I calculated the defect formation energy, maximum shift of a host atom and outward shift of the neighbours of 14 point defects in crystals that contain arsenic with PET-MAD-S 1.6, using UPET 0.3.1, and collected the results in the following table.

```
crystal,crystal structure,defect,defect formation energy (eV),max. shift of a host atom (Å),mean outward shift of neighbours (Å)
Sr2Pd4SbAs2P,P4mm,"As-on-Pd antisite (next to 2 As and 2 P), cell of 30 atoms",1.852,0.47,0.21
Ga2SbAs,P3m1,"Sb-on-As antisite, cell of 36 atoms",0.349,0.14,0.13
Nb2AsP,Cc,"P vacancy (site 1 of 2), cell of 31 atoms",4.325,0.04,0.00
SrAg4SbAs,R3m,"As-on-Sb antisite, cell of 28 atoms",-0.151,0.27,-0.18
Ta5As4,I4/m,"Ta vacancy (12-fold site), cell of 26 atoms",1.090,0.05,-0.03
BiAs,R3m,"As vacancy, cell of 31 atoms",0.990,0.15,-0.12
In4SbAs2P,Amm2,"Sb-on-P antisite, cell of 32 atoms",0.209,0.19,0.19
Al5GaAs5P,Pm,"As vacancy (site 2 of 5), cell of 23 atoms",4.129,0.55,-0.12
Sr2Sc2As2C,P-6m2,"Sr vacancy, cell of 27 atoms",1.991,0.41,0.20
GaInAsN,P3m1,"In-on-Ga antisite (next to 1 N), cell of 32 atoms",1.076,0.17,0.17
BAs,zinc blende,"B-on-As antisite, cell of 54 atoms",2.146,0.23,-0.23
Al5GaAs3P3,P3m1,"Ga-on-Al antisite (site 3 of 5), cell of 48 atoms",0.365,0.01,0.00
Nb8As3P5,Cm,"P-on-Nb antisite (site 7 of 8), cell of 32 atoms",3.692,0.10,-0.01
GaIn2As3,P3m1,"As-on-Ga antisite, cell of 24 atoms",1.756,0.09,0.07
```

- Of all the crystals in the table, the As-on-Pd antisite in Sr2Pd4SbAs2P had the largest outward shift of the neighbours (0.21 Å), and the B-on-As antisite in BAs had the smallest outward shift of the neighbours (-0.23 Å).
- Across the table, the outward shift of the neighbours did not follow the defect formation energy in any clear way.
- The Ta vacancy in Ta5As4 and the In-on-Ga antisite in GaInAsN had almost the same defect formation energy (1.090 eV and 1.076 eV), but their outward shift of the neighbours differed clearly, at -0.03 Å and 0.17 Å.

The defects had no charge, and the energies assumed that atoms were exchanged with the pure elements.